### Results for crystals that contain gallium: formation energy, volume per atom and effective hole mass

The table lists the formation energy, volume per atom and effective hole mass of 10 crystals that contain gallium, which we calculate with LDA in VASP 6.6.1.

\begin{tabular}{lrrr}
\hline
crystal & formation energy (eV/atom) & volume per atom (Å³) & hole mass (mₑ) \\
\hline
Al3GaO6 (R3) & -3.1759 & 8.6 & 1.727 \\
Nb3Al2GaN8 (Pm) & -1.0861 & 13.8 & 1.296 \\
LuAlGa2S6 (R3) & -1.1293 & 18.6 & 1.040 \\
YAl4GaN6 (P3m1) & -1.4718 & 11.5 & 0.830 \\
Sc2AlGa2N5 (R3m) & -1.3556 & 9.7 & 0.671 \\
AlGa2InS6 (R3) & -0.7911 & 18.3 & 0.602 \\
AlGa5AsP5 (Cm) & -0.2738 & 20.3 & 0.224 \\
Al2Ga3As2P3 (Cm) & -0.4330 & 20.8 & 0.221 \\
Al2Ga3As3P2 (Cm) & -0.4122 & 21.2 & 0.198 \\
Ga4AsP3 (R3m) & -0.3847 & 20.2 & 0.184 \\
\hline
\end{tabular}

Al3GaO6 gives the largest effective hole mass, 1.727 mₑ. At the other end, Ga4AsP3 gives 0.184 mₑ. In most cases a larger effective hole mass comes with a lower formation energy. A case that does not fit is the comparison of Nb3Al2GaN8 (effective hole mass 1.296 mₑ, formation energy -1.0861 eV/atom) with YAl4GaN6 (effective hole mass 0.830 mₑ, formation energy -1.4718 eV/atom), where the larger effective hole mass is accompanied by a higher formation energy.